## Computed maximum shift of a host atom, outward shift of the neighbours, defect formation energy and density of states near the Fermi level of titanium vacancies in crystals that contain nitrogen

All 13 titanium vacancies in crystals that contain nitrogen in the table were run through VASP 6.6.1 with PBEsol to obtain their maximum shift of a host atom, outward shift of the neighbours, defect formation energy and density of states near the Fermi level.

| crystal | crystal structure | defect | max. shift of a host atom (Å) | mean outward shift of neighbours (Å) | defect formation energy (eV) | DOS within 0.4 eV of the Fermi level (states/eV per atom) |
|---|---|---|---|---|---|---|
| ZrTi3C3N | R3m | Ti vacancy (site 3 of 3), cell of 31 atoms | 0.10 | 0.1 | 7.3 | 0.22 |
| Ti3CN2 | Immm | Ti vacancy (site 1 of 2), cell of 29 atoms | 0.08 | 0.1 | 5.2 | 0.27 |
| TiMo3N4 | P6_3/mmc | Ti vacancy, cell of 31 atoms | 0.09 | 0.0 | 4.4 | 0.44 |
| Ti8CN3 | P-4m2 | Ti vacancy (site 1 of 4), cell of 23 atoms | 0.15 | 0.0 | 4.2 | 0.67 |
| HfTi3N4 | R-3m | Ti vacancy (site 2 of 2), cell of 31 atoms | 0.08 | 0.1 | 4.0 | 0.37 |
| HfTi5N6 | P-3m1 | Ti vacancy (site 1 of 3), cell of 47 atoms | 0.09 | 0.1 | 4.0 | 0.37 |
| Ti2NbCN2 | P3m1 | Ti vacancy (next to 6 N), cell of 23 atoms | 0.08 | 0.1 | 3.9 | 0.33 |
| Zr3HfTi2N6 | P-3m1 | Ti vacancy, cell of 47 atoms | 0.10 | 0.1 | 3.9 | 0.32 |
| HfTiN | Cmmm | Ti vacancy, cell of 23 atoms | 0.13 | 0.0 | 3.7 | 0.56 |
| ZrTi3N4 | Pm-3m | Ti vacancy, cell of 31 atoms | 0.10 | 0.1 | 3.6 | 0.41 |
| Ti4MoN5 | C2/m | Ti vacancy (site 1 of 2), cell of 29 atoms | 0.19 | 0.1 | 3.3 | 0.36 |
| ZrHf2TiN4 | P2/m | Ti vacancy, cell of 31 atoms | 0.12 | 0.1 | 2.7 | 0.30 |
| Ti2TaWN2 | P4mm | Ti vacancy (site 1 of 2), cell of 23 atoms | 0.19 | 0.0 | 2.4 | 0.76 |

- Of all entries, the Ti vacancy in Ti2TaWN2 comes out with the highest density of states near the Fermi level (0.76 states/eV per atom) and the Ti vacancy in ZrTi3C3N with the lowest density of states near the Fermi level (0.22 states/eV per atom).
- On the whole, density of states near the Fermi level and outward shift of the neighbours move in opposite directions. Where the density of states near the Fermi level is higher, the outward shift of the neighbours is mostly smaller.
- Mean density of states near the Fermi level: 0.31 states/eV per atom for the 4 crystals that contain zirconium, 0.46 states/eV per atom for all others.

All defects are taken as neutral. Energies refer to atoms exchanged with the pure elements.